# Minimum direct gaps of crystals of three elements

This record gives calculated minimum direct gaps for 9 crystals of three elements. The calculations were run in VASP with optB88-vdW. The crystal structures had been relaxed with PBE+D3(BJ) beforehand. No calculation was needed for the mean atomic mass, which followed from the formula.

```
crystal  structure  minimum direct gap (eV)  mean atomic mass (u)
ZrGeTe4     Cmc2_1                    0.222                   112
Hf2P3I3         Pm                    0.437                   104
InCuCl4       P2/m                    0.465                    53
ScCuCl4       P2/m                    0.522                    42
GaCuCl4       P2/m                    0.698                    46
ZrHfS4        C2/m                    0.730                    66
CaAsTe3        R-3                    0.841                   100
AlCuCl4       P2/m                    1.874                    39
SiCO4         Cmmm                    2.525                    17
```

Of all entries, SiCO4 had the largest minimum direct gap (2.525 eV) and ZrGeTe4 the smallest (0.222 eV). A larger minimum direct gap mostly went together with a lower mean atomic mass. CaAsTe3 and ScCuCl4 went against this trend. CaAsTe3 had the larger minimum direct gap of the two (0.841 eV against 0.522 eV), yet its mean atomic mass was higher: 100 u against 42 u.